The table lists the defect formation energy, outward shift of the neighbours and maximum shift of a host atom of 9 point defects in crystals that contain tantalum, calculated with PET-OMat-S in UPET.

```
crystal	crystal structure	defect	defect formation energy (eV)	mean outward shift of neighbours (Å)	max. shift of a host atom (Å)
TaAgO3	R-3c	Ta vacancy, cell of 39 atoms	12.837	0.20	0.99
Na2TaNbO6	R-3	Nb vacancy, cell of 39 atoms	16.577	0.03	0.46
Li2TaNbO6	Amm2	Nb-on-Li antisite, cell of 30 atoms	3.524	-0.02	0.19
Ta3Nb	Fm-3m	Ta vacancy (next to 4 Nb and 4 Ta), cell of 31 atoms	2.452	-0.13	0.16
TaNb2CN2	Immm	C vacancy, cell of 29 atoms	0.546	-0.06	0.10
TiTaCN	R3m	N vacancy, cell of 27 atoms	1.814	0.04	0.09
ScTaInC	P-6m2	In vacancy (next to 6 In and 6 Ta), cell of 31 atoms	2.205	-0.01	0.06
ZrTa2C3	P-3m1	Ta-on-Zr antisite, cell of 24 atoms	0.810	-0.05	0.05
TiTaRe2	Heusler	Ti-on-Ta antisite, cell of 32 atoms	0.232	-0.01	0.01
```

The highest defect formation energy is found for the Nb vacancy in Na2TaNbO6 and the lowest for the Ti-on-Ta antisite in TiTaRe2, with 16.577 eV and 0.232 eV. Crystals with a higher defect formation energy tend to have a larger maximum shift of a host atom, though not in every case. The In vacancy in ScTaInC has a higher defect formation energy than the C vacancy in TaNb2CN2 (2.205 eV against 0.546 eV). Its maximum shift of a host atom, at 0.06 Å, is nevertheless smaller than the 0.10 Å of the C vacancy in TaNb2CN2. For the 3 crystals that contain oxygen, the mean defect formation energy comes to 10.979 eV. For the others it comes to 1.343 eV.

All defects are treated as neutral. Their energies refer to atoms exchanged with the pure elements.